The heat capacity at 300 K and minimum direct gap of crystals that contain molybdenum

Using VASP and PBEsol, we obtained the heat capacity at 300 K and minimum direct gap of 7 crystals that contain molybdenum, listed in the table that follows.

```
crystal,structure,isobaric heat capacity at 300 K (J/(K·mol of atoms)),minimum direct gap (eV)
CaMoS4,I4_1/a,22.83,0.46
Ba2ZnMoO6,Fm-3m,20.93,2.38
MoPbO4,I4_1/a,20.11,2.68
CaMoO4,I4_1/a,19.19,3.35
SrMoO4,I4_1/a,19.45,3.69
CaMoO4,I4_1/amd,19.21,3.75
BaMoO4,I4_1/a,19.70,4.02
```

Crystals with a higher heat capacity at 300 K tend to have a smaller minimum direct gap, though not necessarily without exceptions. BaMoO4 and CaMoO4 (I4_1/a) run against this pattern. BaMoO4 has the higher heat capacity at 300 K (19.70 J/(K·mol of atoms) vs. 19.19 J/(K·mol of atoms)), and still its minimum direct gap, 4.02 eV, is larger than the 3.35 eV found for CaMoO4 (I4_1/a). The heat capacity at 300 K is highest for CaMoS4 (22.83 J/(K·mol of atoms)) and lowest for CaMoO4 (I4_1/a) (19.19 J/(K·mol of atoms)). Going down the group in the series CaMoO4 (I4_1/a) 19.19 J/(K·mol of atoms), SrMoO4 19.45 J/(K·mol of atoms), BaMoO4 19.70 J/(K·mol of atoms), the heat capacity at 300 K rises at every step.